Lead-doped crystals: distance to the site's neighbours and change in volume per atom

Calculated with PBEsol in VASP, the distance to the site's neighbours and change in volume per atom of 12 lead-doped crystals are listed here.

<table>
<tr><th>crystal</th><th>crystal structure</th><th>defect</th><th>mean distance to neighbours (Å)</th><th>change in volume (%)</th></tr>
<tr><td>Rb3Au3Sb2</td><td>R-3m</td><td>Pb-doped, cell of 32 atoms</td><td>3.14</td><td>-0.3</td></tr>
<tr><td>Ba2AgSb</td><td>Heusler</td><td>Pb-doped, cell of 32 atoms</td><td>3.60</td><td>0.1</td></tr>
<tr><td>Zn2Sn2Sb3As</td><td>C2</td><td>Pb-doped, cell of 32 atoms</td><td>2.85</td><td>0.5</td></tr>
<tr><td>AlGa2In3Sb6</td><td>P3m1</td><td>Pb-doped, cell of 36 atoms</td><td>2.90</td><td>1.1</td></tr>
<tr><td>AlInS3</td><td>R3c</td><td>Pb-doped, cell of 30 atoms</td><td>2.77</td><td>1.2</td></tr>
<tr><td>GaAlSb2</td><td>R3m</td><td>Pb-doped, +2.4% biaxial strain in the (0001) plane, cell of 28 atoms</td><td>2.94</td><td>1.2</td></tr>
<tr><td>InAlSb2</td><td>R3m</td><td>Pb-doped, −1% biaxial strain in the (0001) plane, cell of 28 atoms</td><td>2.91</td><td>1.4</td></tr>
<tr><td>GaInAs2</td><td>R3m</td><td>Pb-doped, cell of 28 atoms</td><td>2.71</td><td>1.6</td></tr>
<tr><td>MnGa2S4</td><td>I-4</td><td>Pb-doped, cell of 35 atoms</td><td>2.66</td><td>2.8</td></tr>
<tr><td>VAlC2</td><td>R3m</td><td>Pb-doped, cell of 28 atoms</td><td>2.22</td><td>3.0</td></tr>
<tr><td>Na3Li2ReO6</td><td>C2</td><td>Pb-doped, cell of 36 atoms</td><td>2.43</td><td>3.5</td></tr>
<tr><td>TiO</td><td>NiAs type</td><td>Pb-doped, cell of 36 atoms</td><td>2.47</td><td>4.8</td></tr>
</table>

Pb-doped Ba2AgSb has the largest distance to the site's neighbours in the table, 3.60 Å. The smallest belongs to Pb-doped VAlC2, with 2.22 Å. A larger change in volume per atom tends to go with a smaller distance to the site's neighbours, with some exceptions. Pb-doped GaAlSb2 and Pb-doped Zn2Sn2Sb3As go against this tendency. The change in volume per atom of Pb-doped GaAlSb2 is 1.2 % and that of Pb-doped Zn2Sn2Sb3As is 0.5 %, but the distance to the site's neighbours of Pb-doped GaAlSb2, 2.94 Å, is larger than that of Pb-doped Zn2Sn2Sb3As, 2.85 Å. Mean distance to the site's neighbours: 3.06 Å for the 6 crystals that contain antimony, 2.54 Å for the others.